### Calculated maximum atomic spin moment and gap between filled and empty levels for point defects in crystals that contain oxygen

Each row is one of 8 point defects in crystals that contain oxygen, with its calculated maximum atomic spin moment and gap between filled and empty levels. The method was PBE0@PBE, and the program was GPAW 26.7.0. The structures were relaxed beforehand with PBEsol.

| crystal | crystal structure | defect | max. spin moment of an atom (μB) | gap between filled and empty levels (eV) |
|---|---|---|---|---|
| Ca4Al6O13 | I-43m | 7.69% N | 0.28 | 4.0 |
| GaInO3 | Cm | In vacancy (4-fold site), cell of 29 atoms | 0.47 | 1.6 |
| Ta2O5 | Cmmm | Mo-doped, cell of 28 atoms | 0.76 | 2.3 |
| SiO2 | P4_12_12 | Si vacancy, cell of 23 atoms | 0.57 | 2.9 |
| AlPO4 | I-4 | Pb-doped, −1% biaxial strain in the (001) plane, cell of 48 atoms | 0.20 | 2.1 |
| ZrO2 | Pnma | Zr vacancy, cell of 23 atoms | 0.51 | 2.7 |
| ZrHfO4 | P-4m2 | Hf vacancy, cell of 23 atoms | 0.41 | 2.1 |
| LiAlO2 | P4_12_12 | Al vacancy, cell of 31 atoms | 0.37 | 1.9 |

Across these rows, gap between filled and empty levels and maximum atomic spin moment vary without a clear pattern. No crystal in the table exceeds Ca4Al6O13 with 7.69% N in gap between filled and empty levels, at 4.0 eV. None falls below the In vacancy in GaInO3, at 1.6 eV.